**Results for point defects in crystals that contain arsenic: maximum atomic spin moment and maximum shift of a host atom**

The table below lists the maximum atomic spin moment and maximum shift of a host atom of 8 point defects in crystals that contain arsenic, which I calculated with r2SCAN in VASP 6.6.1.

```
crystal   crystal structure                                                      defect  max. spin moment of an atom (μB)  max. shift of a host atom (Å)
Al3As2P               I-4m2                                 P vacancy, cell of 29 atoms                             0.047                           0.18
Al5AsP4                Imm2                   P vacancy (site 1 of 2), cell of 29 atoms                             0.062                           0.40
AlIn5As6               P3m1                  As vacancy (site 3 of 6), cell of 35 atoms                             0.074                           0.82
AlInAsP                P3m1  Al-on-P antisite (next to 3 Al and 1 In), cell of 36 atoms                             0.164                           0.18
AlAs            zinc blende                         Al-on-As antisite, cell of 54 atoms                             0.180                           0.10
In3AsP2                Pmm2                           As interstitial, cell of 25 atoms                             0.250                           1.40
CaCo2As2             I4/mmm                                Co vacancy, cell of 24 atoms                             0.863                           0.08
BaFe2As2             I4/mmm                                Fe vacancy, cell of 24 atoms                             2.833                           0.31
```

The maximum shift of a host atom ranges from 0.08 Å for the Co vacancy in CaCo2As2 up to 1.40 Å for the As interstitial in In3AsP2. I can make out no clear relation between maximum atomic spin moment and maximum shift of a host atom in this table. If I average the maximum shift of a host atom over the 3 crystals that contain indium, I get 0.80 Å. For the rest the mean is 0.21 Å.